### Table of crystals that contain germanium with computed formation energy and volume per atom

For 13 crystals that contain germanium, we calculated formation energy and volume per atom with r2SCAN-L as implemented in VASP, and the results are collected below. The mean atomic mass in the table is not a calculated result: it follows directly from the chemical formula.

```
crystal,structure,mean atomic mass (u),formation energy (eV/atom),volume per atom (Å³)
ZnGeO3,R-3,37,-1.6811,10.0
Mo2SiGe3,Amm2,73,-0.0930,14.8
Mo2SiGe,Cmmm,73,0.1766,15.1
W2SiGe,Cmmm,117,0.4569,15.1
Ru4SiGe,P4/mmm,84,0.0748,15.3
Ti2TaGe6,C222,79,-0.2668,16.0
Pd4SiGe,P4/mmm,88,-0.4605,16.3
Pt4SiGe,P4/mmm,147,-0.5026,16.4
CdGeP2,I-42d,62,-0.1487,22.7
ZnGeAs2,I-42d,72,-0.2040,22.8
GeS2,P4_12_12,46,-0.3383,23.7
CdAg2GeTe4,I-42m,114,-0.1920,32.6
GeTe2,P4_12_12,109,0.0080,34.8
```

In this table, the mean atomic mass and the volume per atom show no clear relation to each other. A mean volume per atom of 15.5 Å³ holds for the 6 crystals that contain silicon, while the rest average 23.2 Å³. For the volume per atom, the extremes are GeTe2 (34.8 Å³) and ZnGeO3 (10.0 Å³).